Calculations with SevenNet-l3i5 in SevenNet provided the maximum zone-centre phonon frequency without LO shift, Poisson's ratio and elastic constant C44 of 14 crystals of space group R-3m, which are listed in the table below.

```
crystal     max. phonon at Γ, no LO shift (cm⁻¹)  Poisson's ratio  C44 (GPa)
Hg6Sb3As                                   90.70             0.45        3.6
AgHF2                                    1269.77             0.45        4.3
YAgO2                                     568.70             0.38       10.0
Cu3Ru2                                    248.71             0.37       35.5
MnNiTe2                                   209.41             0.37       41.3
NaTaAs2                                   213.05             0.33       19.6
Mg2GaNi3                                  328.42             0.33       39.5
GeSb2S4                                   360.70             0.33        4.0
Al2AsP                                    292.79             0.31       47.0
Nb5Al2C3                                  600.42             0.31       80.9
Ta2Al3Co                                  592.07             0.30       76.5
Mg2AlGa3O8                                662.18             0.30       66.2
Co6Cu                                     281.99             0.30       65.3
Zr5Al2C3                                  594.18             0.26       75.0
```

The highest elastic constant C44 in the table belongs to Nb5Al2C3 (80.9 GPa), the lowest to Hg6Sb3As (3.6 GPa). For most pairs of crystals, the one with the higher Poisson's ratio has the lower elastic constant C44.

One counterexample is Cu3Ru2, whose Poisson's ratio of 0.37 is higher than that of GeSb2S4 (0.33). Its elastic constant C44 of 35.5 GPa is nevertheless higher than the 4.0 GPa found for GeSb2S4. Of the crystals in the table, 5 contain aluminium. Their mean elastic constant C44 is 69.1 GPa, against 24.8 GPa for the others.